Point defects in crystals that contain silicon: calculated change in volume per atom and distance to the site's neighbours

Here I collect 8 point defects in crystals that contain silicon and give their change in volume per atom and distance to the site's neighbours, each calculated with LDA using CP2K 2026.2.

| crystal | crystal structure | defect | change in volume (%) | mean distance to neighbours (Å) |
|---|---|---|---|---|
| Si2GeSn | P-4m2 | 12.5% Pb, +2.4% biaxial strain in the (001) plane | 0.3 | 2.5907 |
| Si | Cmcm | Ni-doped, cell of 36 atoms | -1.2 | 2.2297 |
| Si4C | I-4m2 | 12.5% Sb | 6.6 | 2.5085 |
| Si4Ge3Sn5 | P3m1 | 20% Sb | 1.7 | 2.7060 |
| Si3Ge5Sn2 | R3m | Bi-doped, cell of 30 atoms | 3.3 | 2.7258 |
| Si7Ge3 | Cm | Bi-doped, cell of 30 atoms | 1.9 | 2.6311 |
| SiGe | zinc blende | B-doped, cell of 32 atoms | -2.7 | 2.0975 |
| CoNi3Si8 | Pm-3m | 12.5% Al | 1.0 | 2.3468 |

On the whole, the change in volume per atom is larger where the distance to the site's neighbours is larger, though not in every case. Si4Ge3Sn5 with 20% Sb and Si4C with 12.5% Sb go against this: with 2.7060 Å against 2.5085 Å, Si4Ge3Sn5 with 20% Sb has the larger distance to the site's neighbours, while its change in volume per atom (1.7 %) is smaller than that of Si4C with 12.5% Sb (6.6 %). Averaged over the 3 crystals that contain tin, the distance to the site's neighbours is 2.6742 Å, compared with 2.3627 Å for the remaining crystals.